**Calculated mean nearest-neighbour distance and surface energy of films that contain beryllium**

Consider the 10 films that contain beryllium in the table below, whose mean nearest-neighbour distance and surface energy have been obtained from PET-OMAD-S calculations run in UPET.

| crystal | crystal structure | film | mean nearest-neighbour distance (Å) | surface energy (J/m²) |
|---|---|---|---|---|
| Be2Cd2HgTe5(11-20) | R3m | 6.4 Å | 2.5846 | 0.22 |
| ZnBeHgTe3(010) | Cm | 8.5 Å | 2.4971 | 0.27 |
| BeTe(110) | zinc blende | 9.9 Å | 2.3906 | 0.51 |
| MgBe2As2(11-20) | P-3m1 | 15.1 Å | 2.3464 | 0.83 |
| ZnBeGeSnP4(100) | I-4 | 5.4 Å | 2.2450 | 0.95 |
| Be3Cu(001) | C2/m | 12.8 Å | 2.1913 | 2.17 |
| BeSe(110) | zinc blende | 7.3 Å | 2.1666 | 0.61 |
| MnBe2(10-10) | P6_3/mmc | 10.7 Å | 2.1047 | 3.34 |
| Be4CdSe2S3(11-20) | R3m | 3.6 Å | 2.0763 | 0.36 |
| TiBeB(11-20) | P-6m2 | 9.8 Å | 2.0063 | 3.44 |

If we order the crystals by surface energy, the mean nearest-neighbour distance mostly decreases along the list, so a higher surface energy tends to come with a smaller mean nearest-neighbour distance. ZnBeGeSnP4(100) and Be4CdSe2S3(11-20) go against this tendency. ZnBeGeSnP4(100) has the higher surface energy (0.95 J/m² against 0.36 J/m²), yet its mean nearest-neighbour distance is larger: 2.2450 Å against 2.0763 Å. The mean nearest-neighbour distance ranges from 2.0063 Å for TiBeB(11-20) up to 2.5846 Å for Be2Cd2HgTe5(11-20).